# Band gap and effective electron mass across crystals that contain aluminium

Each row is one of 8 crystals that contain aluminium, with its band gap and effective electron mass as calculated with vdW-DF-C09 in SIESTA.

| crystal | structure | band gap (eV) | electron mass (mₑ) |
|---|---|---|---|
| Al3AsPN | Imm2 | 0.472 | 0.2 |
| ScAlN2 | P4/mmm | 0.642 | 0.2 |
| Al4SbAs3 | Amm2 | 0.833 | 0.1 |
| AlIn2AsP2 | I-4m2 | 0.912 | 0.1 |
| MgAl2SiO6 | P-6m2 | 1.384 | 0.4 |
| AlGa4P5 | R3m | 1.533 | 0.3 |
| Al2GaInO6 | P-3m1 | 2.471 | 0.3 |
| LaYScAlO6 | R3 | 4.526 | 1.7 |

Nothing in the table has a band gap above that of LaYScAlO6, 4.526 eV, or below that of Al3AsPN, 0.472 eV. Most of the time, the crystal with the larger effective electron mass is also the one with the larger band gap. One exception is Al3AsPN against Al4SbAs3: Al3AsPN has the larger effective electron mass (0.2 mₑ against 0.1 mₑ), yet its band gap is smaller, 0.472 eV against 0.833 eV. Here's one grouping: 3 crystals that contain oxygen, with a mean band gap of 2.794 eV, and the others, with a mean of 0.878 eV.